Below are 10 crystals of space group Pnma. We calculated their maximum atomic spin moment, formation energy and volume per atom with PBE+U, using VASP 6.6.1. Note the difference: the mean atomic mass is not computed. It is fixed by the formula. Whether all of these crystals can be made is not clear from these calculations. Some of them exist only on paper.

| crystal | max. spin moment of an atom (μB) | formation energy (eV/atom) | volume per atom (Å³) | mean atomic mass (u) |
|---|---|---|---|---|
| NaTiMnO4 | 3.8 | -2.65 | 11.3 | 27.11 |
| MnNiSiO4 | 4.6 | -2.33 | 11.1 | 29.39 |
| BaGdGa | 7.0 | -0.29 | 33.6 | 121.43 |
| CaCo2O4 | 0.0 | -1.91 | 9.6 | 31.71 |
| MgVCoO4 | 2.7 | -2.22 | 10.2 | 28.31 |
| MgVTlO4 | 0.0 | -2.24 | 14.7 | 49.09 |
| NaCr2O4 | 2.9 | -2.19 | 10.3 | 27.28 |
| EuBi2S4 | 6.7 | -1.16 | 26.5 | 99.74 |
| LaVO3 | 1.8 | -3.28 | 12.6 | 47.57 |
| CsNiSO4 | 1.0 | -1.69 | 19.2 | 41.09 |

The volume per atom is largest for BaGdGa (33.6 Å³) and smallest for CaCo2O4 (9.6 Å³). Compare the volume per atom and mean atomic mass columns. Mostly, where the volume per atom is larger, the mean atomic mass is higher too. Compare NaTiMnO4 (volume per atom 11.3 Å³, mean atomic mass 27.11 u) with CaCo2O4 (volume per atom 9.6 Å³, mean atomic mass 31.71 u). NaTiMnO4 has the larger volume per atom, yet the lower mean atomic mass.